## Mean nearest-neighbour distance and density of crystals of space group Pm

This table holds mean nearest-neighbour distance and density for 8 crystals of space group Pm. The values come from PBEsol calculations run in GPAW 26.7.0. The mean atomic mass is fixed by the chemical formula rather than computed.

```
crystal	mean atomic mass (u)	mean nearest-neighbour distance (Å)	density (g/cm³)
Si6SnC	37.4	2.160	3.4
NaAuH2O2	42.3	1.447	6.5
Zr2Ti2Si3Ge	54.4	2.548	5.6
Cr3Ru3P2	65.1	2.335	8.7
Ba4Cl5F3	65.3	2.801	4.4
Al2GaInSb3As	84.8	2.589	4.9
Hf3NbAlSi3	92.5	2.558	9.1
AlGaIn2Sb4	101.7	2.689	5.4
```

There is a tendency for the mean atomic mass to be higher in crystals whose mean nearest-neighbour distance is larger. Ba4Cl5F3 and Hf3NbAlSi3 go against this. The mean nearest-neighbour distance is 2.801 Å for Ba4Cl5F3 and 2.558 Å for Hf3NbAlSi3, while the mean atomic mass is 65.3 u for Ba4Cl5F3 and 92.5 u for Hf3NbAlSi3, so Ba4Cl5F3 has the lower mean atomic mass despite its larger mean nearest-neighbour distance.

A close match in mean nearest-neighbour distance does not mean a close mean atomic mass: Zr2Ti2Si3Ge (2.548 Å, 54.4 u) and Al2GaInSb3As (2.589 Å, 84.8 u) show this. Of all entries, Ba4Cl5F3 has the largest mean nearest-neighbour distance (2.801 Å) and NaAuH2O2 the smallest mean nearest-neighbour distance (1.447 Å).